Calculated formation energy, volume per atom and net spin moment per atom for crystals that contain zirconium

The table lists the formation energy, volume per atom and net spin moment per atom of 8 crystals that contain zirconium, calculated with PBE in VASP 6.6.1.

```
crystal       structure  formation energy (eV/atom)  volume per atom (Å³)  net moment per atom (μB)
Zr4FeP           P4/mcc                       −0.56                  18.7                     0.000
Zr6Hf3V4Co     P6_3/mmc                       −0.04                  19.3                     0.000
Zr6Mn7Ga8Sn8     I4/mmm                       −0.14                  18.8                     0.097
ZrHfCr2N4          P2/m                       −1.10                  10.3                     0.506
Zr6Ni16SiAs6      Fm-3m                       −0.62                  13.5                     0.000
Zr2ZnNi2Ge         Amm2                       −0.47                  15.4                     0.143
ZrV6Sb6          P6/mmm                       −0.20                  18.2                     0.000
Zr4Mn3Mo5      P6_3/mmc                       −0.13                  17.0                     0.000
```

The volume per atom and the formation energy tend to rise together: a larger volume per atom usually goes with a higher formation energy. An exception is Zr4FeP, whose volume per atom of 18.7 Å³ is larger than that of Zr4Mn3Mo5 (17.0 Å³), while its formation energy, −0.56 eV/atom, is lower than that of Zr4Mn3Mo5, −0.13 eV/atom. The formation energy ranges from −1.10 eV/atom for ZrHfCr2N4 to −0.04 eV/atom for Zr6Hf3V4Co.